Densities of states near the Fermi level of crystals of two elements

The table below lists the densities of states near the Fermi level of 16 crystals of two elements, calculated with r2SCAN+SOC in the unnamed code. All calculations start from structures previously relaxed with r2SCAN. The mean atomic mass column needs no calculation, since it is fixed by the formula of each crystal.

| crystal | DOS within 0.2 eV of the Fermi level (states/eV per atom) | mean atomic mass (u) |
|---|---|---|
| Ti5Se4 (I4/m) | 0.72 | 62 |
| Ru2Mo (I4/mmm) | 1.23 | 99 |
| Ti3Sb (P6_3/mmc) | 1.32 | 66 |
| AuPd3 (I4/mmm) | 1.27 | 129 |
| Ag2Mo3 (C2/m) | 0.59 | 101 |
| TiSi2 (Cmcm) | 0.25 | 35 |
| TaW (P2/m) | 0.75 | 182 |
| LuGe2 (Cmmm) | 0.34 | 107 |
| CoGe2 (rutile) | 0.44 | 68 |
| Pt5Rh (P4/mmm) | 1.63 | 180 |
| V3Sb2 (R-3m) | 0.80 | 79 |
| AlAg8 (I4/mmm) | 0.26 | 99 |
| InPt3 (Cu3Au type) | 0.69 | 175 |
| Al3Au5 (Cmmm) | 0.21 | 133 |
| TaW7 (Cmmm) | 0.36 | 183 |
| MoAs2 (C2/m) | 0.32 | 82 |

Set against the mean atomic mass, the density of states near the Fermi level of these crystals shows no evident trend.